**Computed work function and surface energy of selected films with (110) faces**

VASP calculations at the PBE level gave the work function and surface energy of 15 films with (110) faces shown in the table.

```
crystal	crystal structure	film	work function (eV)	surface energy (J/m²)
BaSrPt2Sb6(110)	Amm2	10.6 Å	3.7	0.25
Al3InCu2(110)	Fmm2	8.8 Å	4.1	0.83
AgAu(110)	P4/mmm	4.1 Å	4.8	0.89
LuAu(110)	CsCl type	5.0 Å	3.5	1.01
RuOsAs4(110)	P2/m	10.6 Å	4.8	1.26
AlNi(110)	CsCl type	22.5 Å	4.8	1.56
NiIrSi2(110)	Pmc2_1	8.7 Å	4.6	1.56
Ti2ZnPd(110)	P4mm	9.0 Å	4.3	1.57
Al2CoPtRu2(110)	P4mm	6.2 Å	4.8	1.91
Ta2AlCu(110)	Pmmm	9.3 Å	4.6	2.05
MnCo3(110)	Pmmm	6.1 Å	4.7	2.10
AlFe3(110)	Fm-3m	8.1 Å	4.7	2.14
Mo6C5(110)	C2/m	4.4 Å	3.9	2.15
WSi2(110)	I4/mmm	4.6 Å	4.4	2.23
HfRu(110)	CsCl type	9.2 Å	4.4	2.29
```

A clear trend of the surface energy with the work function is not found for these crystals.